Longitudinal speed of sound and elastic constant C12 of crystals that contain nitrogen

We calculate the longitudinal speed of sound and elastic constant C12 of 19 crystals that contain nitrogen with PBEsol, running VASP, and collect the results in this table.

| crystal | structure | longitudinal speed of sound (km/s) | C12 (GPa) |
|---|---|---|---|
| TiNb2CN2 | I4/mmm | 8.43 | 276 |
| Ti2NbCN2 | I4mm | 9.41 | 228 |
| TiMoN2 | P6_3/mmc | 9.11 | 222 |
| VWCN | P3m1 | 7.97 | 220 |
| Nb4Ru2CN | P-3m1 | 6.44 | 194 |
| Hf3C2N | I4/mmm | 6.39 | 163 |
| HfTiCN | P3m1 | 6.93 | 154 |
| Al4CN2O | I-42m | 9.98 | 154 |
| Hf3CN2 | P-3m1 | 6.22 | 144 |
| GeSn5N8 | F-43m | 6.68 | 131 |
| HfMoN | P3m1 | 5.89 | 115 |
| TaPbNO2 | P4/mmm | 5.80 | 114 |
| YSc2InN4 | R-3m | 7.72 | 109 |
| AlGaIn4N6 | P3m1 | 6.08 | 106 |
| GaInN2 | P3m1 | 6.14 | 106 |
| YSc2InN4 | I4/mmm | 7.76 | 100 |
| Al4GaAs3N2 | I-4m2 | 6.40 | 61 |
| Co2BrN | P-4m2 | 4.43 | 40 |
| Sr2IN | R-3m | 4.09 | 30 |

The longitudinal speed of sound ranges from 4.09 km/s for Sr2IN to 9.98 km/s for Al4CN2O. A higher longitudinal speed of sound generally goes with a higher elastic constant C12 in this table. YSc2InN4 (I4/mmm) breaks the pattern relative to Hf3CN2. Its longitudinal speed of sound is higher (7.76 km/s against 6.22 km/s), while its elastic constant C12 is lower (100 GPa against 144 GPa). Hf3C2N and Al4GaAs3N2 match closely in longitudinal speed of sound (6.39 km/s against 6.40 km/s) and still differ clearly in elastic constant C12 (163 GPa against 61 GPa). The mean longitudinal speed of sound is 8.47 km/s among the 4 crystals that contain titanium and 6.53 km/s among the others.